Below are the distance to the site's neighbours, change in volume per atom and maximum gap near the Fermi level for 9 nitrogen-doped crystals that contain carbon, calculated with PBEsol as implemented in the unnamed plane-wave code.

| crystal | crystal structure | defect | mean distance to neighbours (Å) | change in volume (%) | max. gap near the Fermi level (eV) |
|---|---|---|---|---|---|
| HfSiC2 | Cm | N-doped, cell of 32 atoms | 2.02 | -2.03 | 0.6 |
| CsCuC2 | P4_2/mmc | N-doped, cell of 32 atoms | 1.20 | -1.12 | 1.4 |
| SiC | P6_3mc | N-doped, cell of 48 atoms | 1.91 | -0.44 | 1.3 |
| Ge2SnC3 | Cc | N-doped, cell of 36 atoms | 2.09 | -0.16 | 1.3 |
| C | P6_3/mmc | N-doped, cell of 72 atoms | 1.57 | -0.07 | 2.9 |
| GeC | P3m1 | N-doped, cell of 40 atoms | 2.02 | 0.00 | 1.1 |
| KSrCO3F | P-6m2 | N-doped, cell of 42 atoms | 1.31 | 0.58 | 2.9 |
| Si2CO6 | C2 | N-doped, cell of 54 atoms | 1.55 | 1.26 | 2.0 |
| RbCOF3 | P2_1/c | N-doped, cell of 24 atoms | 1.31 | 1.42 | 3.9 |

Of all the entries, N-doped RbCOF3 shows the largest maximum gap near the Fermi level (3.9 eV) and N-doped HfSiC2 the smallest (0.6 eV). The distance to the site's neighbours and the maximum gap near the Fermi level broadly run against each other here: where the first is larger, the second is usually smaller. One pair that goes against the trend is N-doped C and N-doped CsCuC2. The distance to the site's neighbours is 1.57 Å for N-doped C and 1.20 Å for N-doped CsCuC2, while the maximum gap near the Fermi level is 2.9 eV and 1.4 eV, so the maximum gap near the Fermi level of N-doped C is larger despite its larger distance to the site's neighbours. Averaged over the 3 entries that contain oxygen, the maximum gap near the Fermi level is 2.9 eV, while the remaining crystals average 1.4 eV.